Computed maximum zone-centre phonon frequency without LO shift and volume per atom of crystals of space group R-3

The table below lists maximum zone-centre phonon frequency without LO shift and volume per atom for 9 crystals of space group R-3. These are calculated values, obtained with MACE-MPA-0 using MACE.

| crystal | max. phonon at Γ, no LO shift (cm⁻¹) | volume per atom (Å³) |
|---|---|---|
| Li2FeOsN6 | 695.4 | 9.8 |
| Li2NbOsN6 | 814.1 | 12.3 |
| MgTiBi2O6 | 658.3 | 12.8 |
| VNiO3 | 606.0 | 10.3 |
| GeSn3O8 | 637.0 | 10.8 |
| FeCuC2O6 | 1315.0 | 10.0 |
| Bi2TeO6 | 673.2 | 16.4 |
| Ba2LaTaO6 | 740.0 | 16.6 |
| FeNiSi2O6 | 998.2 | 11.1 |

Looking at the volume per atom, the range runs from 9.8 Å³ for Li2FeOsN6 up to 16.6 Å³ for Ba2LaTaO6. Comparing the maximum zone-centre phonon frequency without LO shift with the volume per atom across the table, no obvious trend shows up.